Exercise: distance to the site's neighbours and change in volume per atom for point defects in crystals that contain molybdenum

The table holds calculated distance to the site's neighbours and change in volume per atom for 14 point defects in crystals that contain molybdenum. The method was PBE+D3(BJ), and the program was VASP.

```json
[
  {"crystal": "MoS2", "crystal structure": "P6_3/mmc", "defect": "6.25% P", "mean distance to neighbours (Å)": 2.4099, "change in volume (%)": -1.120},
  {"crystal": "NbMoSe4", "crystal structure": "P-6m2", "defect": "25% As", "mean distance to neighbours (Å)": 2.6439, "change in volume (%)": -3.245},
  {"crystal": "MoPI", "crystal structure": "P6_3mc", "defect": "12.5% Se", "mean distance to neighbours (Å)": 2.5482, "change in volume (%)": -1.098},
  {"crystal": "MoTeSe", "crystal structure": "R3m", "defect": "S-doped, cell of 48 atoms", "mean distance to neighbours (Å)": 2.4028, "change in volume (%)": -0.683},
  {"crystal": "W3MoTe4Se4", "crystal structure": "Pmm2", "defect": "25% Bi", "mean distance to neighbours (Å)": 2.9208, "change in volume (%)": 0.644},
  {"crystal": "Mo4Se7S", "crystal structure": "P3m1", "defect": "25% Nb", "mean distance to neighbours (Å)": 2.5719, "change in volume (%)": 1.625},
  {"crystal": "Mo2SeS3", "crystal structure": "P3m1", "defect": "16.7% Sb", "mean distance to neighbours (Å)": 2.8789, "change in volume (%)": 3.185},
  {"crystal": "TaMoS4", "crystal structure": "P-6m2", "defect": "6.25% As", "mean distance to neighbours (Å)": 2.6391, "change in volume (%)": 0.370},
  {"crystal": "WMoSe4", "crystal structure": "P-6m2", "defect": "6.25% Cl", "mean distance to neighbours (Å)": 2.5013, "change in volume (%)": -0.852},
  {"crystal": "Mo2TeSe2S", "crystal structure": "P3m1", "defect": "25% As", "mean distance to neighbours (Å)": 2.5603, "change in volume (%)": -1.358},
  {"crystal": "NbW2MoSe8", "crystal structure": "P-6m2", "defect": "Br-doped, cell of 36 atoms", "mean distance to neighbours (Å)": 2.6296, "change in volume (%)": -0.531},
  {"crystal": "Nb2Mo2Se7S", "crystal structure": "P3m1", "defect": "16.7% Sb", "mean distance to neighbours (Å)": 2.7188, "change in volume (%)": 1.985},
  {"crystal": "VMoSe4", "crystal structure": "P-6m2", "defect": "Bi-doped, cell of 24 atoms", "mean distance to neighbours (Å)": 2.7715, "change in volume (%)": 4.806},
  {"crystal": "Ta2Mo2TeS7", "crystal structure": "Cm", "defect": "14.3% As", "mean distance to neighbours (Å)": 2.6707, "change in volume (%)": -0.021}
]
```

Bi-doped VMoSe4 has the largest change in volume per atom in the table, 4.806 %. The smallest change in volume per atom belongs to NbMoSe4 with 25% As, with -3.245 %. The change in volume per atom and the distance to the site's neighbours mostly rise together. A crystal with a larger change in volume per atom usually has a larger distance to the site's neighbours. The trend has exceptions. One is S-doped MoTeSe. Its change in volume per atom is -0.683 %, above the -3.245 % of NbMoSe4 with 25% As. But its distance to the site's neighbours, 2.4028 Å, is smaller than the 2.6439 Å of NbMoSe4 with 25% As.